**Computed band gap on the k-point mesh and net spin moment per atom for crystals of space group P-31c that contain fluorine**

For 8 crystals of space group P-31c that contain fluorine, we calculated the band gap on the k-point mesh and net spin moment per atom with r2SCAN, using VASP, and the results are collected in the table below. The crystal structures used here had been relaxed beforehand with a different method, PBE+U. A gap below 0.1 eV counts as zero. The mean atomic mass in the table is not a calculated result, but follows directly from the chemical formula.

\begin{tabular}{lrrr}
\hline
crystal & gap on the k-point mesh (eV) & net moment per atom (μB) & mean atomic mass (u) \\
\hline
NaMgNiF6 & 0.95 & 0.00 & 24 \\
NaSrNiF6 & 0.00 & 0.11 & 31 \\
FeAgPbF6 & 1.56 & 0.00 & 54 \\
CaTlFeF6 & 2.32 & 0.56 & 46 \\
LiVCdF6 & 1.14 & 0.22 & 32 \\
SrNiAgF6 & 0.00 & 0.33 & 41 \\
MgVCuF6 & 0.00 & 0.22 & 28 \\
NaCaNiF6 & 1.04 & 0.33 & 26 \\
\hline
\end{tabular}

Within this table, the net spin moment per atom and the mean atomic mass show no clear relation to each other. Along NaMgNiF6 0.00 μB, NaCaNiF6 0.33 μB, NaSrNiF6 0.11 μB, in which only one element changes down its group, the net spin moment per atom follows no steady trend.

It should be kept in mind that the calculations say nothing about whether each of these crystals can actually be made, and some are known only on paper.